For this report I calculated the bulk modulus, Young's modulus and density of 9 crystals that contain nitrogen with PET-OMat-S, using UPET, and the results are collected in the table.

```
crystal           bulk modulus (GPa)  Young's modulus (GPa)  density (g/cm³)
Ti4Cr2CN (P-3m1)              179.32                   67.3            5.231
CdGePN (P3m1)                  75.06                   93.5            5.090
NaTiNCl (R3m)                  68.04                   95.3            3.275
YAlGa2N4 (Pm)                 144.85                  172.2            4.975
Ga5C3N (P6_3mc)               128.01                  222.3            5.866
Y3Sc4AlN8 (Pmmm)              174.91                  302.4            4.880
Zr2HfVN4 (Pmm2)               233.83                  305.5            8.561
Ti7CN6 (R-3m)                 269.76                  403.1            5.271
Ta5NbC2N4 (Imm2)              292.44                  428.2           12.681
```

As far as I can see, the bulk modulus tends to be higher where the density is higher, with some exceptions. I noticed at least one case that does not fit. With 5.090 g/cm³, the density of CdGePN is higher than the 4.880 g/cm³ of Y3Sc4AlN8, but the bulk modulus of CdGePN is lower, at 75.06 GPa against 174.91 GPa. Ga5C3N is another exception: its density is higher than that of Ti4Cr2CN (5.866 g/cm³ against 5.231 g/cm³), but its bulk modulus is lower (128.01 GPa against 179.32 GPa).